### Crystals that contain selenium: calculated band gaps

We calculated the band gaps of 17 crystals that contain selenium at the PBEsol+D3 level with GPAW. The values are listed in the table below. Structural relaxation had been carried out with PBEsol before the present calculations. The mean atomic mass requires no calculation, being determined by the composition of each crystal.

| crystal | band gap (eV) | mean atomic mass (u) |
|---|---|---|
| Be4TeSe3 (P-43m) | 3.61 | 50.07 |
| Se2C (Ima2) | 1.16 | 56.65 |
| LiGaSe2 (I-42d) | 2.15 | 58.65 |
| Mg3Te2Se (P3m1) | 1.77 | 67.85 |
| GaAgSeO (Pm) | 0.00 | 68.14 |
| GaCuSe2 (I-42d) | 0.15 | 72.80 |
| AlAgSe2 (I-42d) | 1.06 | 73.20 |
| SnSeS (P1) | 1.37 | 76.58 |
| Zn2TeSe (P-4m2) | 0.97 | 84.33 |
| Zn3Te2Se (P3m1) | 0.55 | 88.39 |
| Zn6Te5Se (P-3m1) | 0.00 | 92.44 |
| Zn2CdHgSe4 (Pm) | 0.20 | 94.96 |
| InSe (Pnnm) | 0.26 | 96.90 |
| GaAuTeSe (P4mm) | 0.00 | 118.32 |
| BiSbTe2Se (Imm2) | 0.00 | 132.98 |
| MgHg3Te3Se (P4/mmm) | 0.00 | 135.98 |
| ZnHg3Te3Se (P4/mmm) | 0.00 | 141.12 |

Crystals with a larger band gap generally have a lower mean atomic mass, although the trend is not without exceptions. InSe and GaAgSeO depart from this trend: InSe has the larger band gap (0.26 eV against 0.00 eV), yet its mean atomic mass is higher (96.90 u against 68.14 u).

The calculations say nothing about whether all of these crystals can be made. Some of them have so far been described only on paper.